## Survey of birefringence and Poisson's ratio in crystals that contain gallium

Listed below are 8 crystals that contain gallium with their birefringence and Poisson's ratio. All values were computed with PBE using the unnamed code.

```
crystal,"birefringence, extraordinary less ordinary index",Poisson's ratio
Sc3Al2GaN6 (R3),-0.01,0.319
RbGaF4 (I-4m2),0.00,0.318
ScGa2N3 (P6_3mc),-0.02,0.306
ScGaN2 (R-3m),-0.05,0.303
Al2GaInO6 (R3),-0.05,0.294
Al3GaS6 (R3),0.04,0.287
ScAl3Ga2N6 (P3m1),0.01,0.284
Sc3GaO6 (R-3),-0.11,0.278
```

The Poisson's ratio ranges from 0.278 for Sc3GaO6 to 0.319 for Sc3Al2GaN6. Within this set, the birefringence does not follow the Poisson's ratio in any recognizable way.